# Calculated maximum atomic spin moment and maximum gap near the Fermi level of point defects in crystals that contain indium

The table below lists the maximum atomic spin moment and maximum gap near the Fermi level of 6 point defects in crystals that contain indium, all calculated with PBEsol in GPAW.

| crystal | crystal structure | defect | max. spin moment of an atom (μB) | max. gap near the Fermi level (eV) |
|---|---|---|---|---|
| AlInS3 | R3c | Ti-doped, cell of 30 atoms | 0.6 | 1.139 |
| ScInSi2O7 | C2 | Si vacancy, cell of 32 atoms | 0.5 | 2.772 |
| ScIn2Cu3O6 | C2/m | In vacancy, cell of 35 atoms | 0.3 | 1.536 |
| In2CdO4 | spinel | Cd-on-In antisite, cell of 28 atoms | 0.1 | 0.484 |
| In4Se3S | – | 6.25% Cd, sheet | 0.1 | 1.185 |
| ScAl2InN4 | P2/m | Sc vacancy, cell of 31 atoms | 0.1 | 1.988 |

No clear connection between the maximum gap near the Fermi level and the maximum atomic spin moment emerges from these data. If we separate out the 3 crystals that contain scandium, their mean maximum gap near the Fermi level comes to 2.099 eV, while the rest average 0.936 eV.